For 15 crystals of space group P2/m, we calculated the formation energy, density and mean nearest-neighbour distance with r2SCAN, using VASP. The results are collected in the table that follows.

| crystal | formation energy (eV/atom) | density (g/cm³) | mean nearest-neighbour distance (Å) |
|---|---|---|---|
| Sc4S3O3 | -2.682 | 3.400 | 2.2533 |
| Mg2ZnCd3O6 | -1.770 | 6.364 | 2.1063 |
| LuSc2InN4 | -1.589 | 7.367 | 2.2796 |
| Ti8CN3 | -1.310 | 4.827 | 2.0790 |
| ZrHf3Sn4S16 | -1.098 | 4.737 | 2.5509 |
| Co2CuPdO4 | -1.097 | 7.277 | 1.8965 |
| Ti3TaNb2C6 | -0.923 | 7.518 | 2.1784 |
| SrCaN | -0.802 | 2.907 | 2.4781 |
| TaMo3N4 | -0.672 | 10.669 | 2.1845 |
| TiPdTe2S2 | -0.639 | 5.707 | 2.5301 |
| Pb2TeSe | -0.582 | 8.020 | 3.1455 |
| Cd3TeSe2 | -0.538 | 6.911 | 2.8476 |
| Ti4Si3Ge | -0.509 | 4.862 | 2.6144 |
| Al6Cu2Ag | 0.047 | 4.285 | 2.5271 |
| SrHf5 | 0.397 | 10.764 | 3.0552 |

As a rule of thumb, the formation energy follows the mean nearest-neighbour distance here. A crystal whose mean nearest-neighbour distance is larger mostly has a formation energy that is higher. Compare Sc4S3O3 and Co2CuPdO4: the mean nearest-neighbour distance is larger for Sc4S3O3 (2.2533 Å, against 1.8965 Å), while the formation energy is lower (-2.682 eV/atom, against -1.097 eV/atom). No crystal here exceeds SrHf5 in formation energy, which reaches 0.397 eV/atom, and none falls below Sc4S3O3, at -2.682 eV/atom.